For 11 tantalum vacancies in crystals that contain nitrogen, the table reports the defect formation energy, density of states near the Fermi level and maximum shift of a host atom, computed at the PBE level in VASP 6.6.1.

```
crystal  crystal structure                                      defect  defect formation energy (eV)  DOS within 0.4 eV of the Fermi level (states/eV per atom)  max. shift of a host atom (Å)
TaRuN               P4/nmm                Ta vacancy, cell of 23 atoms                         1.006                                                       0.67                           0.24
Ta2N                 P-31m                Ta vacancy, cell of 26 atoms                         1.079                                                       0.36                           0.15
Ti3TaN4              P-3m1                Ta vacancy, cell of 31 atoms                         2.160                                                       0.60                           0.22
TaN                  P-62m  Ta vacancy (3-fold site), cell of 35 atoms                         4.237                                                       0.21                           0.04
TaNbCN                 R3m                Ta vacancy, cell of 27 atoms                         1.885                                                       0.32                           0.17
Ta6CN2               P-31m                Ta vacancy, cell of 26 atoms                         3.312                                                       0.37                           0.15
TaNbN2                  Cm  Ta vacancy (3-fold site), cell of 23 atoms                         4.307                                                       0.27                           0.09
TaNbVN3               P3m1                Ta vacancy, cell of 23 atoms                         3.542                                                       0.30                           0.11
TaW2N3               P-6m2                Ta vacancy, cell of 23 atoms                        -0.005                                                       0.32                           0.10
TaMoCN                P3m1                Ta vacancy, cell of 35 atoms                         3.963                                                       0.37                           0.21
HfTaN2               P-6m2                Ta vacancy, cell of 35 atoms                         2.195                                                       0.34                           0.13
```

The density of states near the Fermi level ranges from 0.21 states/eV per atom for the Ta vacancy in TaN to 0.67 states/eV per atom for the Ta vacancy in TaRuN. As a tendency, the density of states near the Fermi level is higher for crystals whose maximum shift of a host atom is larger. The Ta vacancy in TaNbCN and the Ta vacancy in Ta2N run against the tendency: with a maximum shift of a host atom of 0.17 Å against 0.15 Å, the Ta vacancy in TaNbCN has the larger maximum shift of a host atom, whereas its density of states near the Fermi level, 0.32 states/eV per atom against 0.36 states/eV per atom, is lower.

Only neutral defects are included, and the energies assume that atoms are exchanged with the pure elements.